## Crystals of space group P4/mmm: calculated density, minimum optical phonon frequency and mean nearest-neighbour distance

Table 1 gives calculated values of density, minimum optical phonon frequency and mean nearest-neighbour distance for 11 crystals of space group P4/mmm. The calculations used PET-OMAD-S and were run in UPET 0.3.1. The mean atomic mass is included for reference. It is obtained from the formula rather than computed.

```
crystal    mean atomic mass (u)  density (g/cm³)  min. optical phonon at Γ (cm⁻¹)  mean nearest-neighbour distance (Å)
Li2PbSbN                  71.37            6.655                           −28.79                                2.391
TaCo2Rh                  100.43           13.345                           138.48                                2.597
ZrNbN2                    53.04            7.914                           −48.80                                2.232
Na2Mg3P2S                 26.61            2.349                            95.41                                2.614
LiZnH2                    18.58            3.444                           −35.23                                1.909
ZnPt                     130.23           15.513                           157.16                                2.651
MgZnSe2                   61.91            5.329                            24.00                                2.681
LaSc2S4I                  60.50            3.354                            18.60                                2.588
SrCaSn2O6                 46.11            5.811                          −205.25                                2.185
Rb3I2Br                   98.35            4.218                            27.25                                3.672
TiTa2Ru3                 118.83           13.152                            79.26                                2.679
```

Crystals with a larger mean nearest-neighbour distance tend to have a higher minimum optical phonon frequency. A counterexample is found in MgZnSe2 and TaCo2Rh. With 2.681 Å against 2.597 Å, MgZnSe2 has the larger mean nearest-neighbour distance. With 24.00 cm⁻¹ against 138.48 cm⁻¹, its minimum optical phonon frequency is still lower than that of TaCo2Rh. Of the crystals listed, ZnPt has the highest minimum optical phonon frequency, at 157.16 cm⁻¹. The lowest minimum optical phonon frequency belongs to SrCaSn2O6, at −205.25 cm⁻¹. Where a frequency in the table is negative, it should be read as imaginary. The structure is then not stable in this form. Calculations of this kind do not show whether all of these crystals can be made. Some of them exist only on paper.